## Lattice parameter b, lattice parameter c and net spin moment per atom of crystals of space group Fmm2 that contain boron

The table gives calculated lattice parameter b, lattice parameter c and net spin moment per atom for 6 crystals of space group Fmm2 that contain boron. The calculations were done in Quantum ESPRESSO 7.5 at the PBE level.

```json
[
  {"crystal": "CoNi3B2", "b (Å)": 7.047, "c (Å)": 7.04, "net moment per atom (μB)": 0.2},
  {"crystal": "CoPd3B2", "b (Å)": 7.595, "c (Å)": 7.55, "net moment per atom (μB)": 0.2},
  {"crystal": "FeNi3B2", "b (Å)": 7.136, "c (Å)": 7.07, "net moment per atom (μB)": 0.4},
  {"crystal": "FePt3B2", "b (Å)": 7.797, "c (Å)": 7.46, "net moment per atom (μB)": 0.4},
  {"crystal": "Mn3CoB2", "b (Å)": 7.063, "c (Å)": 7.16, "net moment per atom (μB)": 0.5},
  {"crystal": "Fe3CoB2", "b (Å)": 7.100, "c (Å)": 7.15, "net moment per atom (μB)": 1.1}
]
```

For the 3 crystals in the table that contain iron, the mean net spin moment per atom comes to 0.6 μB. For all the others it is 0.3 μB. For these crystals, the lattice parameter b does not follow the net spin moment per atom in any obvious way.